**Crystals of space group Pm-3m: formation energy, linear thermal expansion coefficient at 300 K and transverse speed of sound**

Shown below are 10 crystals of space group Pm-3m with their formation energy, linear thermal expansion coefficient at 300 K and transverse speed of sound. All values were calculated with PET-OMAD-S using UPET.

<table>
<tr><th>crystal</th><th>formation energy (eV/atom)</th><th>linear thermal expansion at 300 K (×10⁻⁶/K)</th><th>transverse speed of sound (km/s)</th></tr>
<tr><td>CaB6</td><td>-0.396</td><td>6.0</td><td>5.45</td></tr>
<tr><td>Ti3PbB</td><td>-0.407</td><td>6.0</td><td>3.04</td></tr>
<tr><td>Hf3NbC4</td><td>-0.942</td><td>6.2</td><td>3.73</td></tr>
<tr><td>ZrHf3C4</td><td>-0.989</td><td>6.1</td><td>3.67</td></tr>
<tr><td>Ti3InN4</td><td>-1.203</td><td>5.2</td><td>4.62</td></tr>
<tr><td>Na4IBr3</td><td>-1.574</td><td>41.5</td><td>1.81</td></tr>
<tr><td>Rb4I3Br</td><td>-1.654</td><td>52.9</td><td>1.21</td></tr>
<tr><td>Na4Br3Cl</td><td>-1.697</td><td>41.9</td><td>2.06</td></tr>
<tr><td>ScZr3N4</td><td>-2.037</td><td>6.4</td><td>4.81</td></tr>
<tr><td>BaSr3Cl8</td><td>-2.563</td><td>24.0</td><td>1.99</td></tr>
</table>

The largest linear thermal expansion coefficient at 300 K in the table belongs to Rb4I3Br (52.9 ×10⁻⁶/K), the smallest to Ti3InN4 (5.2 ×10⁻⁶/K). The transverse speed of sound and the linear thermal expansion coefficient at 300 K broadly move in opposite directions: where the transverse speed of sound is higher, the linear thermal expansion coefficient at 300 K is mostly smaller. The trend does not hold everywhere. Compared with Ti3PbB, ScZr3N4 has a higher transverse speed of sound (4.81 km/s against 3.04 km/s), but its linear thermal expansion coefficient at 300 K is larger (6.4 ×10⁻⁶/K against 6.0 ×10⁻⁶/K).